For each of 14 crystals that contain tungsten, the table gives elastic constant C11 and transverse speed of sound. Values are results of SevenNet-l3i5 calculations carried out with SevenNet.

```
crystal,C11 (GPa),transverse speed of sound (km/s)
CrW3O12 (P4/mmm),430,3.984
VWCN (P3m1),553,3.822
Ta2WCN2 (P3m1),534,3.264
TiWCN (R3m),448,2.886
Ta2Co9W (P-3m1),425,2.882
VWC (P3m1),364,2.798
Nb2WCN2 (P-6m2),428,2.654
Ru4W (I4/m),384,2.512
WMoC (R3m),326,2.465
AlW6Si (Pm-3),376,2.261
Al6CuW (P4/mmm),168,2.160
Co12W (Im-3),300,1.761
CsLiWO4 (F-43m),39,1.665
CoPt2W2Si4 (P3m1),199,1.508
```

Of the crystals listed, CrW3O12 has the highest transverse speed of sound, at 3.984 km/s, and CoPt2W2Si4 the lowest, at 1.508 km/s. The elastic constant C11 and the transverse speed of sound broadly rise together: a higher elastic constant C11 usually comes with a higher transverse speed of sound. A counterexample is Ta2WCN2 against CrW3O12: its elastic constant C11 is higher (534 GPa against 430 GPa), but its transverse speed of sound of 3.264 km/s is lower than the 3.984 km/s of CrW3O12. Splitting the table by whether the crystals contain nitrogen gives mean transverse speeds of sound of 3.156 km/s for those 4 crystals and 2.400 km/s for the others. CrW3O12 (elastic constant C11 430 GPa) and Nb2WCN2 (elastic constant C11 428 GPa) are nearly matched in elastic constant C11. Their transverse speeds of sound, 3.984 km/s and 2.654 km/s, are not.